Calculated outward shift of the neighbours and density of states near the Fermi level of point defects in crystals that contain sodium

The 9 point defects in crystals that contain sodium in the table below were treated with PBEsol in GPAW, and their calculated outward shift of the neighbours and density of states near the Fermi level are listed.

| crystal | crystal structure | defect | mean outward shift of neighbours (Å) | DOS within 0.4 eV of the Fermi level (states/eV per atom) |
|---|---|---|---|---|
| NaAlSi | P4/nmm | Na-on-Al antisite, cell of 24 atoms | 0.2 | 0.232 |
| NaZn13 | Fm-3c | Zn vacancy (10-fold site), cell of 27 atoms | −0.1 | 0.244 |
| Na2Li4InSb | R-3m | Sb-on-Li antisite (next to 3 In, 6 Li, 4 Na and 1 Sb), cell of 32 atoms | 0.0 | 0.254 |
| NaGa4 | I4/mmm | Ga vacancy (4-fold site), cell of 24 atoms | −0.1 | 0.287 |
| Na6GeSe | P-6m2 | Na vacancy (9-fold site), cell of 23 atoms | −0.4 | 0.304 |
| Na2BrN | P-6m2 | Na vacancy (next to 3 Br, 3 N and 3 Na), cell of 31 atoms | −0.1 | 0.315 |
| NaPt3B | P6/mmm | B vacancy, cell of 29 atoms | 0.0 | 0.354 |
| Na6TlBi | R-3m | Na vacancy (next to 1 Bi, 10 Na and 3 Tl), cell of 31 atoms | −0.2 | 0.415 |
| KBaNa4 | P-6m2 | Ba-on-Na antisite (site 3 of 3), cell of 36 atoms | 0.2 | 0.798 |

Within this set, the density of states near the Fermi level does not vary with the outward shift of the neighbours in any systematic way. At 0.798 states/eV per atom, the density of states near the Fermi level of the Ba-on-Na antisite in KBaNa4 is the highest in the set. The lowest value, 0.232 states/eV per atom, belongs to the Na-on-Al antisite in NaAlSi.